### Fluorine-doped crystals: calculated distance to the site's neighbours and maximum gap near the Fermi level

We calculated the distance to the site's neighbours and maximum gap near the Fermi level of 13 fluorine-doped crystals using PBEsol as implemented in VASP 6.6.1, and the results are collected in the following table.

```
crystal	crystal structure	defect	mean distance to neighbours (Å)	max. gap near the Fermi level (eV)
In2CdO4	spinel	F-doped, cell of 28 atoms	2.370	0.711
LaTaO4	Cmc2_1	F-doped, cell of 24 atoms	2.151	3.268
LiAlO2	R-3m	F-doped, −0.75% biaxial strain in the (0001) plane, cell of 28 atoms	2.130	4.823
ZrTiO4	C2/m	F-doped, cell of 36 atoms	2.129	2.844
LiGaO2	R-3m	F-doped, cell of 28 atoms	2.180	3.402
Mg3BN3	P6_3/mmc	F-doped, cell of 42 atoms	1.983	1.398
MgZnAl4O8	F-43m	F-doped, cell of 28 atoms	2.096	3.962
BaSr2Hf3O9	P4/mmm	F-doped, cell of 30 atoms	2.239	3.666
Li3ClO	Pm-3m	F-doped, cell of 40 atoms	2.050	4.472
HfO2	P4_2/nmc	F-doped, cell of 24 atoms	2.131	4.401
BN	zinc blende	F-doped, cell of 32 atoms	1.850	2.603
WO3	ReO3 type	F-doped, cell of 32 atoms	1.999	0.488
TaNbO5	Pmc2_1	F-doped, cell of 28 atoms	2.229	2.003
```

No systematic connection between the distance to the site's neighbours and the maximum gap near the Fermi level is apparent in these data. The distance to the site's neighbours is largest for F-doped In2CdO4 (2.370 Å) and smallest for F-doped BN (1.850 Å). While the distance to the site's neighbours hardly differs between F-doped LiAlO2 (2.130 Å) and F-doped ZrTiO4 (2.129 Å), the maximum gap near the Fermi level does, being 4.823 eV for the former and 2.844 eV for the latter.